Listed below are 13 crystals of space group P4mm that contain oxygen together with their lattice parameter a and net spin moment per atom. These values were obtained from calculations with rev-vdW-DF2 performed in VASP.

\begin{tabular}{lrr}
\hline
crystal & a (Å) & net moment per atom (μB) \\
\hline
CdCuGe2O4 & 3.17 & 0.110 \\
CoNiBi2O6 & 3.71 & 0.138 \\
CoRuSb2O6 & 3.75 & 0.334 \\
VPbO3 & 3.80 & 0.000 \\
TiSbO3 & 3.82 & 0.000 \\
Fe2SeI2O & 3.82 & 0.668 \\
Zn2Cu3Ge3O8 & 3.82 & 0.011 \\
CrSbO3 & 3.85 & 0.000 \\
CuGe2Pb3O6 & 3.85 & 0.011 \\
CoIrAs2O6 & 3.86 & 0.184 \\
MnZnO2 & 3.88 & 0.935 \\
CdCu2Sn3O6 & 3.88 & 0.017 \\
VSbO3 & 4.00 & 0.000 \\
\hline
\end{tabular}

For these crystals, the net spin moment per atom was not a useful guide to the lattice parameter a, as the two showed no clear relation. The lattice parameter a ranged from 3.17 Å for CdCuGe2O4 to 4.00 Å for VSbO3.